Computed density, lattice parameter c and volume per atom for crystals of space group R-3c that contain oxygen

Listed below are 12 crystals of space group R-3c that contain oxygen together with their density, lattice parameter c and volume per atom, as calculated with MACE-MPA-0+D3(BJ) using MACE 0.3.16.

| crystal | density (g/cm³) | c (Å) | volume per atom (Å³) |
|---|---|---|---|
| Cs6Br4O | 3.985 | 17.3837 | 42.9 |
| In2O3 | 7.091 | 14.6995 | 13.0 |
| ScInO3 | 5.534 | 14.0438 | 12.5 |
| LiBiO3 | 7.203 | 14.2950 | 12.2 |
| YGaO3 | 6.150 | 12.9415 | 11.2 |
| AlBiO3 | 8.626 | 13.0298 | 10.9 |
| LiNbO3 | 4.500 | 13.7919 | 10.9 |
| ScGaO3 | 5.193 | 12.8826 | 10.4 |
| GdAlO3 | 7.491 | 12.7270 | 10.3 |
| LiNO3 | 2.300 | 15.4493 | 10.0 |
| ScAlO3 | 4.224 | 12.4562 | 9.4 |
| NaPO3 | 4.144 | 11.9127 | 8.2 |

The table shows a tendency for the volume per atom to be larger in crystals whose lattice parameter c is larger. One counterexample is LiNO3, whose lattice parameter c of 15.4493 Å is larger than that of YGaO3 (12.9415 Å). Its volume per atom of 10.0 Å³ is nevertheless smaller than the 11.2 Å³ found for YGaO3. Averaged over the 3 crystals that contain aluminium, the lattice parameter c is 12.7377 Å. For the remaining crystals the mean is 14.1556 Å. Among these crystals, Cs6Br4O has the largest lattice parameter c, at 17.3837 Å, and NaPO3 the smallest, at 11.9127 Å.